## Calculated density, mean nearest-neighbour distance and formation energy for crystals that contain titanium

14 crystals that contain titanium with their density, mean nearest-neighbour distance and formation energy, calculated with LDA in GPAW. Mean atomic mass follows from the formula, not from the calculations.

```json
[
  {"crystal": "TiAgPt2 (P-6m2)", "mean atomic mass (u)": 136, "density (g/cm³)": 15.06, "mean nearest-neighbour distance (Å)": 2.684, "formation energy (eV/atom)": -0.431},
  {"crystal": "TiFe8W3 (P3m1)", "mean atomic mass (u)": 87, "density (g/cm³)": 12.67, "mean nearest-neighbour distance (Å)": 2.391, "formation energy (eV/atom)": -0.225},
  {"crystal": "Sr2TiMnSe6 (Fm-3m)", "mean atomic mass (u)": 75, "density (g/cm³)": 5.50, "mean nearest-neighbour distance (Å)": 2.597, "formation energy (eV/atom)": -1.056},
  {"crystal": "TiMo (C2/m)", "mean atomic mass (u)": 72, "density (g/cm³)": 7.88, "mean nearest-neighbour distance (Å)": 2.634, "formation energy (eV/atom)": -0.094},
  {"crystal": "TiSnPb2O6 (I4/m)", "mean atomic mass (u)": 68, "density (g/cm³)": 9.12, "mean nearest-neighbour distance (Å)": 2.084, "formation energy (eV/atom)": -2.160},
  {"crystal": "ZrTiPb2O6 (P4mm)", "mean atomic mass (u)": 65, "density (g/cm³)": 8.33, "mean nearest-neighbour distance (Å)": 2.045, "formation energy (eV/atom)": -2.704},
  {"crystal": "PbTiO3 (I4/mcm)", "mean atomic mass (u)": 61, "density (g/cm³)": 8.58, "mean nearest-neighbour distance (Å)": 2.083, "formation energy (eV/atom)": -2.607},
  {"crystal": "Ti2AlGa (Pmm2)", "mean atomic mass (u)": 48, "density (g/cm³)": 5.33, "mean nearest-neighbour distance (Å)": 2.748, "formation energy (eV/atom)": -0.484},
  {"crystal": "Ti3NbAl2C2 (P-6m2)", "mean atomic mass (u)": 39, "density (g/cm³)": 4.85, "mean nearest-neighbour distance (Å)": 2.276, "formation energy (eV/atom)": -0.736},
  {"crystal": "TiNbAl6 (C2/m)", "mean atomic mass (u)": 38, "density (g/cm³)": 4.12, "mean nearest-neighbour distance (Å)": 2.671, "formation energy (eV/atom)": -0.428},
  {"crystal": "TiSi2 (Fddd)", "mean atomic mass (u)": 35, "density (g/cm³)": 4.25, "mean nearest-neighbour distance (Å)": 2.508, "formation energy (eV/atom)": -0.658},
  {"crystal": "Ti2Cr2SiC3 (P3m1)", "mean atomic mass (u)": 33, "density (g/cm³)": 5.46, "mean nearest-neighbour distance (Å)": 2.087, "formation energy (eV/atom)": -0.448},
  {"crystal": "TiO (NiAs type)", "mean atomic mass (u)": 32, "density (g/cm³)": 5.79, "mean nearest-neighbour distance (Å)": 2.106, "formation energy (eV/atom)": -2.865},
  {"crystal": "Ti3SiO8 (R-3)", "mean atomic mass (u)": 25, "density (g/cm³)": 4.73, "mean nearest-neighbour distance (Å)": 1.843, "formation energy (eV/atom)": -3.097}
]
```

Ti2AlGa has the largest mean nearest-neighbour distance (2.748 Å), and Ti3SiO8 has the smallest mean nearest-neighbour distance (1.843 Å). Mostly, a crystal with a higher formation energy also has a larger mean nearest-neighbour distance. TiFe8W3 and Ti2AlGa go against this. TiFe8W3 has the higher formation energy (-0.225 eV/atom against -0.484 eV/atom) but a smaller mean nearest-neighbour distance (2.391 Å against 2.748 Å).